Below you will find 14 films that contain zinc. Their surface energy, minimum direct gap and ionisation energy were calculated with LDA, and SIESTA was the program used.

```
crystal	crystal structure	film	surface energy (J/m²)	minimum direct gap (eV)	ionisation energy (eV)
ZnF2(001)	rutile	6.3 Å	1.08	4.431	8.114
MgZnSeS(11-20)	P3m1	4.0 Å	0.53	3.349	6.490
ZnSiO3(100)	C2/m	5.9 Å	0.96	3.198	7.390
MgZnO2(110)	P4/mmm	6.4 Å	1.24	2.943	4.593
Zn2SeS(11-20)	R3m	5.9 Å	0.70	2.454	5.901
ZnSe(11-20)	wurtzite	7.9 Å	0.53	2.382	6.036
Zn2TeSe(11-20)	R3m	6.2 Å	0.50	1.907	5.627
ZnTe(110)	zinc blende	10.9 Å	0.48	1.907	5.295
MgZnSe2(10-10)	P6_3mc	10.8 Å	0.64	1.794	5.854
ZnHg2Te2Se(100)	Imm2	4.4 Å	0.33	1.592	5.410
ZnO(100)	P4_2/mnm	8.3 Å	1.05	1.442	5.887
Zn2CdHg3Te6(010)	Cm	13.4 Å	0.34	1.189	5.231
ZnSiSb2(11-20)	P3m1	4.3 Å	0.53	0.937	5.160
ZnSnN2(11-20)	R3m	5.1 Å	1.71	0.197	5.367
```

Comparing surface energy and ionisation energy in this table, no clear relation between the two appears.